For 8 crystals with the fcc structure, the mean nearest-neighbour distance and density were calculated with PET-OMAD-S using UPET, and the results are given below.

```
crystal	mean nearest-neighbour distance (Å)	density (g/cm³)
Zn	2.72	7.63
Mo	2.80	10.27
Nb	2.95	8.51
Ta	2.95	16.54
Sb	3.33	7.72
Tl	3.43	11.92
Bi	3.49	11.53
La	3.63	6.83
```

La has the largest mean nearest-neighbour distance in the table, 3.63 Å, and Zn has the smallest, 2.72 Å. Comparing the mean nearest-neighbour distance with the density across the table reveals no clear pattern.